### Worked example: mean nearest-neighbour distance and density of crystals that contain tantalum

We start from a table of 11 crystals that contain tantalum. The columns give the mean nearest-neighbour distance and density, which were obtained from r2SCAN+D3(BJ)+SOC calculations run in the unnamed plane-wave code. One column is different: the mean atomic mass is simply taken from the formula of each crystal.

| crystal | structure | mean atomic mass (u) | mean nearest-neighbour distance (Å) | density (g/cm³) |
|---|---|---|---|---|
| TaMo | Cmmm | 138 | 2.732 | 13.970 |
| Ti3Ta3SiGe2 | P-62m | 96 | 2.575 | 10.052 |
| Ta3NbC4 | Pm-3m | 85 | 2.226 | 12.869 |
| TaN | NiAs type | 97 | 2.201 | 15.436 |
| Ta7NbN8 | P-6m2 | 92 | 2.196 | 14.554 |
| TaNb7N8 | P-6m2 | 59 | 2.195 | 9.295 |
| Ta5Nb3N8 | Amm2 | 81 | 2.195 | 12.798 |
| Ba2LaTaO6 | C2/m | 69 | 2.173 | 7.148 |
| Ta2C | Pnnm | 125 | 2.156 | 15.200 |
| HfTi2TaN4 | Pmm2 | 64 | 2.151 | 10.406 |
| Ca2LaTaO6 | C2/m | 50 | 2.096 | 5.822 |

- Reading down the mean nearest-neighbour distance column, TaMo has the largest value at 2.732 Å, and Ca2LaTaO6 has the smallest at 2.096 Å.
- In most rows, the mean atomic mass is higher when the mean nearest-neighbour distance is larger. This is a tendency rather than a strict rule.
- An exception appears with Ta3NbC4 and Ta2C. Although Ta3NbC4 has the larger mean nearest-neighbour distance (2.226 Å against 2.156 Å), its mean atomic mass of 85 u is lower than the 125 u of Ta2C.
- Compare Ta2C and HfTi2TaN4. Their mean nearest-neighbour distance is nearly the same (2.156 Å and 2.151 Å), but their mean atomic mass differs clearly: 125 u against 64 u.